Below are Young's modulus, longitudinal speed of sound, transverse speed of sound and band gap for 7 crystals of space group P-4m2 that contain arsenic. The values come from r2SCAN+D3(BJ) calculations run in VASP.

| crystal | Young's modulus (GPa) | longitudinal speed of sound (km/s) | transverse speed of sound (km/s) | band gap (eV) |
|---|---|---|---|---|
| Ga2AsP | 130.68 | 5.6 | 3.33 | 1.529 |
| Al2SbAs | 96.17 | 5.4 | 3.07 | 1.054 |
| B2SbAs | 254.70 | 6.8 | 4.37 | 0.944 |
| In2AsP | 83.16 | 4.6 | 2.49 | 0.604 |
| Ga2SbAs | 99.54 | 4.6 | 2.70 | 0.307 |
| CdSnAs2 | 65.47 | 4.0 | 2.10 | 0.000 |
| In2SbAs | 63.18 | 3.9 | 2.08 | 0.000 |

Only one element changes in the series B2SbAs 0.944 eV, Al2SbAs 1.054 eV, Ga2SbAs 0.307 eV, In2SbAs 0.000 eV. The band gap does not move in one direction down the group. Sorting by band gap brings out a trend. A larger band gap generally means a higher longitudinal speed of sound. The tendency does not always hold. For Ga2AsP, the band gap is larger than for B2SbAs (1.529 eV against 0.944 eV), and still its longitudinal speed of sound is lower (5.6 km/s against 6.8 km/s).